On the electron affinity, ionisation energy and band gap of films with (11-20) faces

This table collects calculated values of electron affinity, ionisation energy and band gap for 9 films with (11-20) faces. The calculations used r2SCAN as implemented in GPAW. The calculations start from structures relaxed with another method, PBE.

| crystal | crystal structure | film | electron affinity (eV) | ionisation energy (eV) | band gap (eV) |
|---|---|---|---|---|---|
| GaInAsN(11-20) | P3m1 | 7.6 Å | 4.552 | 5.323 | 0.770 |
| GaAlP2(11-20) | R3m | 5.8 Å | 5.031 | 5.806 | 0.774 |
| In2SbAs(11-20) | P3m1 | 9.1 Å | 3.991 | 5.135 | 1.145 |
| LiGaAsI(11-20) | R3m | 8.3 Å | 3.643 | 5.297 | 1.654 |
| AlGa2As2P(11-20) | P3m1 | 4.0 Å | 3.622 | 5.767 | 2.145 |
| AlP(11-20) | wurtzite | 15.5 Å | 3.736 | 5.974 | 2.237 |
| AlGaAsN(11-20) | P3m1 | 3.6 Å | 3.122 | 5.740 | 2.618 |
| MgCdTe2(11-20) | P3m1 | 4.6 Å | 3.089 | 6.072 | 2.983 |
| Mg3TeSeS(11-20) | P3m1 | 4.3 Å | 2.892 | 6.415 | 3.523 |

As a rule, a larger band gap goes with a higher ionisation energy, though the rule need not hold for every pair. The tendency does not hold for In2SbAs(11-20) and GaInAsN(11-20). Although the band gap is larger for In2SbAs(11-20), at 1.145 eV compared with 0.770 eV, its ionisation energy of 5.135 eV is lower than the 5.323 eV of GaInAsN(11-20).

A further exception appears when LiGaAsI(11-20) is compared with GaAlP2(11-20). Here LiGaAsI(11-20) shows the larger band gap (1.654 eV against 0.774 eV). Yet its ionisation energy of 5.297 eV is lower than the 5.806 eV found for GaAlP2(11-20). At 6.415 eV, the ionisation energy of Mg3TeSeS(11-20) is the highest in the table. At the other end stands In2SbAs(11-20), with 5.135 eV. Averaged over the 5 crystals that contain arsenic, the ionisation energy is 5.452 eV. For the remaining crystals the mean is 6.067 eV.